## Calculated lattice parameter b and lattice parameter a of crystals of space group Aem2 that contain sulfur

I run PBEsol calculations in GPAW for 11 crystals of space group Aem2 that contain sulfur, and the table shows the resulting lattice parameter b and lattice parameter a.

\begin{tabular}{lrr}
\hline
crystal & b (Å) & a (Å) \\
\hline
CuAg2AsS4 & 8.38 & 7.737 \\
LiGaTeS & 8.34 & 8.464 \\
GaAgTeS & 8.31 & 8.400 \\
GaAuTeS & 8.25 & 8.262 \\
GaCuTeS & 7.97 & 7.997 \\
In2CdS4 & 7.94 & 7.965 \\
ZnIn2S4 & 7.70 & 7.681 \\
Ga2HgS4 & 7.64 & 7.789 \\
Ag2GePbS4 & 7.57 & 7.141 \\
LiGa2CuS4 & 7.57 & 7.637 \\
ZnGa2S4 & 7.45 & 7.456 \\
\hline
\end{tabular}

- As a rule, though not a strict one, a crystal with a larger lattice parameter a also has a larger lattice parameter b.
- GaAuTeS and CuAg2AsS4 go against this: GaAuTeS has the larger lattice parameter a (8.262 Å against 7.737 Å), yet its lattice parameter b is smaller, 8.25 Å against 8.38 Å.
- The series GaCuTeS 7.97 Å, GaAgTeS 8.31 Å, GaAuTeS 8.25 Å changes one element down a group, yet the lattice parameter b goes up at some steps and down at others.
- The mean lattice parameter b is 8.22 Å among the crystals that contain tellurium (there are 4) and 7.75 Å among the others.